Densities of states near the Fermi level in a set of crystals that contain platinum

Here we have calculated the densities of states near the Fermi level for 12 crystals that contain platinum, using RPBE as the method and SIESTA 5.4.2 as the program, and collected the results in a table. It is important to know that the atomic positions and cell shapes came from an earlier relaxation with PBEsol. We should keep in mind that the mean atomic mass is fixed by the formula and is therefore not a calculated result. Calculations like these cannot tell us whether every one of these crystals can actually be made, and some of them exist only on paper.

| crystal | structure | DOS within 0.2 eV of the Fermi level (states/eV per atom) | mean atomic mass (u) |
|---|---|---|---|
| CoPt2Si6 | P-3m1 | 0.178 | 68.62 |
| CoPtSi4 | R-3m | 0.187 | 61.06 |
| PtSi | Pnma | 0.222 | 111.58 |
| NiPt3Si3Ge | Pm | 0.277 | 100.10 |
| HfPtRuSi2 | I-4m2 | 0.351 | 106.16 |
| AlGaPt | R-3m | 0.374 | 97.26 |
| Al4Pt | Ccce | 0.382 | 60.60 |
| FeNi2Pt | Pmma | 0.725 | 92.08 |
| Co3PtGeS2 | R-3m | 0.765 | 72.66 |
| MnFe3Co2Pt2 | Pmmm | 0.858 | 91.31 |
| FeNiPt2 | Pmmm | 0.990 | 126.17 |
| Ni4Pt | C2/m | 1.524 | 85.97 |

Knowing the density of states near the Fermi level of a crystal in this table does not tell us much about its mean atomic mass, since the two show no clear relation here. Reading down the column, we find that the density of states near the Fermi level is highest for Ni4Pt, at 1.524 states/eV per atom, and lowest for CoPt2Si6, at 0.178 states/eV per atom. Averaged over the 5 crystals that contain silicon, the density of states near the Fermi level is 0.243 states/eV per atom. For all the other crystals, the average is 0.803 states/eV per atom.